### Calculated density and volume per atom of crystals of two elements

The table collects calculated density and volume per atom for 19 crystals of two elements. The method was PBE, and the program VASP 6.6.1. Note the difference in kind: the mean atomic mass comes from the formula, not from the calculations.

| crystal | structure | mean atomic mass (u) | density (g/cm³) | volume per atom (Å³) |
|---|---|---|---|---|
| LiH | P3m1 | 3.97 | 0.7 | 9.3 |
| Hf2C5 | Pmmm | 59.58 | 9.2 | 10.8 |
| B2C3 | P-6m2 | 11.53 | 1.6 | 12.0 |
| Si3C | Cmmm | 24.07 | 3.3 | 12.3 |
| BF | P6/mmm | 14.90 | 1.9 | 12.7 |
| Ti5C | P-62m | 41.89 | 4.6 | 15.0 |
| TiPt5 | F-43m | 170.54 | 17.1 | 16.6 |
| As2F | I4/mcm | 56.28 | 5.5 | 17.1 |
| Mg3Mn | Cu3Au type | 31.96 | 3.0 | 17.8 |
| Mg2O | Cmmm | 21.54 | 1.8 | 19.7 |
| GaP | Cm | 50.35 | 4.0 | 20.9 |
| InAs | P4/mmm | 94.87 | 6.8 | 23.0 |
| GaAs3 | P-31m | 73.62 | 5.3 | 23.1 |
| CdAu | P4_2/ncm | 154.69 | 11.0 | 23.3 |
| Sn2As3 | P4/mbm | 92.44 | 6.6 | 23.4 |
| TaBi | rock salt | 194.96 | 13.1 | 24.8 |
| Y3Nb | Cu3Au type | 89.91 | 5.5 | 27.3 |
| SnTe3 | P4mm | 125.38 | 6.5 | 32.2 |
| K3Os | Cu3Au type | 76.88 | 3.6 | 35.3 |

The largest volume per atom in the table belongs to K3Os, at 35.3 Å³, and the smallest to LiH, at 9.3 Å³. By and large, mean atomic mass and volume per atom rise together in this table, with a higher mean atomic mass usually meaning a larger volume per atom. Not every pair fits, however. For Hf2C5 and Mg2O the mean atomic mass is 59.58 u and 21.54 u, and the volume per atom is 10.8 Å³ and 19.7 Å³, so the higher mean atomic mass here goes with the smaller volume per atom. Dividing the table into the 4 crystals that contain carbon and those that do not gives mean volume per atom values of 12.5 Å³ and 21.8 Å³ respectively.